Calculations with PET-OMat-S in UPET gave the minimum optical phonon frequency and Young's modulus of the 12 crystals of three elements listed here.

\begin{tabular}{lrrr}
\hline
crystal & structure & min. optical phonon at Γ (cm⁻¹) & Young's modulus (GPa) \\
\hline
SiSnC8 & Cm & 158.8 & 488 \\
NbMo2Si6 & C222 & 174.1 & 334 \\
TaCo2Ru & P4/mmm & 134.3 & 304 \\
Hf2Ti2N3 & R3m & 63.4 & 240 \\
TiTa2Ru3 & P4/mmm & 36.1 & 196 \\
Fe4Co5Ni & P4/mmm & 90.5 & 181 \\
Pd5Pt3Si8 & Cm & 54.0 & 166 \\
Ti2GaMo & P4/mmm & 161.5 & 152 \\
Mn3FeNi4 & P4/mmm & 88.5 & 148 \\
Cr3FeAs4 & P2/m & -100.2 & 111 \\
Mn2HgTe3 & Imm2 & 28.8 & 34 \\
CsYMg8 & C2/m & 47.2 & 28 \\
\hline
\end{tabular}

A higher Young's modulus mostly went together with a higher minimum optical phonon frequency. Not every crystal followed this tendency. Hf2Ti2N3, with a Young's modulus of 240 GPa, had a higher Young's modulus than Ti2GaMo (152 GPa), yet its minimum optical phonon frequency of 63.4 cm⁻¹ was lower than the 161.5 cm⁻¹ of Ti2GaMo. A negative entry among the tabulated phonon frequencies marked an imaginary mode and meant that the structure was not stable in this form.